## Point defects in crystals that contain gallium: change in volume per atom and distance to the site's neighbours

The table below lists the calculated change in volume per atom and distance to the site's neighbours of 12 point defects in crystals that contain gallium, obtained with SevenNet-0 in SevenNet 0.13.0.

| crystal | crystal structure | defect | change in volume (%) | mean distance to neighbours (Å) |
|---|---|---|---|---|
| Li5GaTeN2 | P4/mmm | As-doped, cell of 36 atoms | −2.83 | 2.785 |
| Ga2CdS4 | I-4 | Al-doped, cell of 35 atoms | −1.72 | 2.304 |
| SrLaGaO4 | I4mm | Si-doped, cell of 35 atoms | −1.59 | 1.834 |
| Ga2Cu | P4/mmm | 25% Al | −0.27 | 2.689 |
| Al3GaO6 | R3 | Ge-doped, cell of 40 atoms | 0.23 | 1.981 |
| Ga3InO6 | R3 | 8.33% Zn | 0.90 | 2.123 |
| Sc2AlGaIn2N6 | Pmm2 | Hg-doped, cell of 24 atoms | 0.92 | 2.401 |
| Ga5As3P2 | R3m | Bi-doped, cell of 40 atoms | 1.40 | 2.693 |
| Ga5As4P | R3m | Sb-doped, cell of 30 atoms | 1.42 | 2.618 |
| Al4Ga2As5P | P3m1 | 25% Hg | 1.69 | 2.622 |
| AlGaPN | P3m1 | Te-doped, −1% biaxial strain in the (0001) plane, cell of 32 atoms | 1.95 | 2.631 |
| YAl2GaN4 | P-42m | Pb-doped, cell of 32 atoms | 3.29 | 2.338 |

Comparing change in volume per atom with distance to the site's neighbours row by row, no consistent pattern appears. Reading down the column, Pb-doped YAl2GaN4 has the largest change in volume per atom, 3.29 %, and As-doped Li5GaTeN2 the smallest, −2.83 %.